Calculated distance to the site's neighbours and substitution energy of point defects in crystals that contain tellurium

The entries in the table are the distance to the site's neighbours and substitution energy of 12 point defects in crystals that contain tellurium, computed with SevenNet-l3i5 in SevenNet 0.13.0.

\begin{tabular}{lrrrr}
\hline
crystal & crystal structure & defect & mean distance to neighbours (Å) & substitution energy (eV) \\
\hline
WTe2 & – & P-doped, sheet, cell of 36 atoms & 2.4294 & -0.488 \\
ZnCd2HgTe4 & P3m1 & As-doped, cell of 32 atoms & 2.5757 & 0.565 \\
Al6Te2Se3S & – & Sb-doped, sheet, cell of 36 atoms & 2.6488 & 1.710 \\
Mo2TeSe2S & – & Ta-doped, sheet, cell of 36 atoms & 2.7141 & -1.348 \\
PtTe2 & – & Ta-doped, sheet, cell of 36 atoms & 2.8384 & 0.060 \\
Mg4TeS3 & P3m1 & I-doped, cell of 32 atoms & 2.8693 & -0.323 \\
Cd5Te4S & R3m & Tl-doped, cell of 30 atoms & 2.8697 & 0.782 \\
Mg2Zn2Hg3Te7 & Cm & In-doped, cell of 28 atoms & 2.8834 & 0.305 \\
Te & P3\_121 & Cl-doped, cell of 27 atoms & 2.8890 & -0.581 \\
SnPbTeS & R3m & As-doped, cell of 28 atoms & 3.0596 & 0.545 \\
LaTe & rock salt & Br-doped, cell of 32 atoms & 3.1542 & 0.427 \\
ThBaTe4 & C2/m & I-doped, cell of 36 atoms & 3.3092 & -0.147 \\
\hline
\end{tabular}

For these crystals, the distance to the site's neighbours and the substitution energy appear to be unrelated. In distance to the site's neighbours, Tl-doped Cd5Te4S and Cl-doped Te hardly differ (2.8697 Å against 2.8890 Å). In substitution energy, however, they are well apart, at 0.782 eV and −0.581 eV.

We treat the defects as neutral and give their energies for the exchange of atoms with the pure elements.